Calculation of formation energy and mean nearest-neighbour distance for crystals of space group P4/mmm

The table lists the formation energy and mean nearest-neighbour distance of 11 crystals of space group P4/mmm, as calculated with LDA in VASP.

\begin{tabular}{lrr}
\hline
crystal & formation energy (eV/atom) & mean nearest-neighbour distance (Å) \\
\hline
Mg2ZnCdO4 & -2.172 & 2.177 \\
BaSn3Pb2O9 & -2.046 & 2.194 \\
Ba6SiGeO2 & -1.453 & 2.836 \\
ZnCdO2 & -1.331 & 2.235 \\
MgZnSeS & -0.963 & 2.575 \\
ZrVC2 & -0.493 & 2.178 \\
ScMn2CrN & -0.431 & 2.047 \\
CsAg4Se3 & -0.301 & 2.738 \\
CsIn4Se3 & -0.301 & 3.005 \\
Mn6ZnCuN2 & -0.296 & 1.990 \\
CoNiP2 & -0.178 & 2.402 \\
\hline
\end{tabular}

For CsIn4Se3 a mean nearest-neighbour distance of 3.005 Å was obtained, the largest in the set, and for Mn6ZnCuN2 one of 1.990 Å, the smallest. No clear relation between the formation energy and the mean nearest-neighbour distance is seen in this table. A clear difference in mean nearest-neighbour distance is found between CsIn4Se3 (3.005 Å) and Mn6ZnCuN2 (1.990 Å), despite a nearly identical formation energy of −0.301 eV/atom and −0.296 eV/atom.